For 18 films that contain scandium we calculated the work function, band gap and surface energy with r2SCAN in VASP, and the results are gathered in the table below.

```
crystal	crystal structure	film	work function (eV)	band gap (eV)	surface energy (J/m²)
Sc2AlSi2(100)	P4/mbm	9.8 Å	3.51	0.00	1.54
ScGa3C3(11-20)	P-6m2	3.4 Å	3.87	0.00	0.57
ScInPdPt(110)	F-43m	4.6 Å	3.89	0.00	1.19
MgSc(110)	CsCl type	7.6 Å	3.92	0.00	1.18
ScS(110)	rock salt	3.6 Å	3.00	0.00	1.11
ScWO4(010)	Cmmm	10.4 Å	4.15	0.00	0.82
Sc3CoC4(100)	Immm	8.5 Å	3.98	0.00	2.40
ScAg(110)	CsCl type	12.0 Å	3.66	0.00	1.25
ScIn3C3(11-20)	P-6m2	7.6 Å	3.75	0.00	-0.19
Sc6As2S(110)	C2/m	14.1 Å	3.42	0.00	1.48
Mg2Sc6O(111)	Fm-3m	15.6 Å	3.90	0.00	1.26
ScZn(110)	CsCl type	14.0 Å	3.91	0.00	1.46
MgSc2Ga2(100)	P4/mbm	7.2 Å	3.68	0.00	1.56
MgSc2N(10-10)	P6_3/mmc	5.5 Å	3.18	0.00	1.36
Sc2Sb(101)	P4/nmm	11.0 Å	2.77	0.00	1.54
ScCd3(0001)	P6_3/mmc	4.8 Å	4.06	0.00	0.86
Sc2AlIn2N5(100)	C2/m	13.7 Å	5.18	0.00	2.77
Sc5NiAg4(110)	P4/mmm	9.3 Å	3.50	0.00	1.21
```

Looking at the surface energy, the values span from -0.19 J/m² for ScIn3C3(11-20) to 2.77 J/m² for Sc2AlIn2N5(100). In this table the surface energy and the work function show no clear relation to each other.